## Computed formation energy, density, band gap and effective electron mass of crystals that contain gallium

This entry collects formation energy, density, band gap and effective electron mass of 8 crystals that contain gallium, each obtained with LDA in CP2K 2026.2.

| crystal | formation energy (eV/atom) | density (g/cm³) | band gap (eV) | electron mass (mₑ) |
|---|---|---|---|---|
| Ga4Se3S (Cm) | -0.6127 | 5.0 | 0.904 | 0.12 |
| GaAg2BSeS3 (P1) | -0.4417 | 5.3 | 1.371 | 0.18 |
| Al5GaAs3P3 (P3m1) | -0.5257 | 3.4 | 1.270 | 0.34 |
| MgGaInO4 (R3m) | -2.2226 | 5.6 | 2.058 | 0.24 |
| Al2Ga4SbAs4P (C2) | -0.3529 | 4.8 | 0.618 | 0.06 |
| Al2GaInSb4 (Pmm2) | -0.1554 | 5.1 | 0.481 | 0.12 |
| ScAl2GaN4 (P3m1) | -1.5408 | 4.1 | 2.899 | 0.85 |
| Sc3Ga2InN6 (P3m1) | -1.2865 | 5.0 | 1.332 | 0.28 |

Among these crystals, the largest effective electron mass belongs to ScAl2GaN4 and the smallest effective electron mass to Al2Ga4SbAs4P. As a rule, though not strictly, band gaps and effective electron masses rise together in this table. The tendency does not hold for GaAg2BSeS3 and Al5GaAs3P3. With a larger band gap (1.371 eV against 1.270 eV), GaAg2BSeS3 still has a smaller effective electron mass (0.18 mₑ against 0.34 mₑ).

Calculations with LDA usually underestimate band gaps compared with measurement. These results do not tell whether each crystal can be prepared, and some of the structures exist only on paper.